### Computed density and volume per atom of crystals that contain barium

The density and volume per atom of 15 crystals that contain barium were determined by PBEsol calculations in VASP 6.6.1 and are presented below.

```
crystal     structure  density (g/cm³)  volume per atom (Å³)
Ba3AgN       P6_3/mmc              5.5                  32.5
BaHfFe2O6         R32              7.8                  11.1
BaB6            Pm-3m              4.4                  11.0
BaAuBi       P6_3/mmc              9.5                  31.6
Ba2ZnHgO4      P4/mmm              6.8                  18.3
Ba2SeS           R-3m              4.8                  33.4
Ba2TaSnO6        R-3m              7.5                  14.9
BaNiS3       P6_3/mmc              4.8                  20.4
Ba2HfO4        I4/mmm              7.4                  16.5
Ba3SrSi8          R32              4.1                  24.2
Ba2PdWO6        Fm-3m              8.0                  13.7
BaSrHfPbO6      F-43m              8.0                  14.7
BaPbO3         I4/mcm              8.3                  15.6
BaSrMn2O5        Pmmm              6.0                  12.8
Ba2CuTeSe6       I4/m              5.7                  27.6
```

Within this table, no clear relation between the density and the volume per atom is apparent. Dividing the mean atomic mass, in u, by the volume per atom, in Å³, and multiplying by 1.6605 gives the density in g/cm³.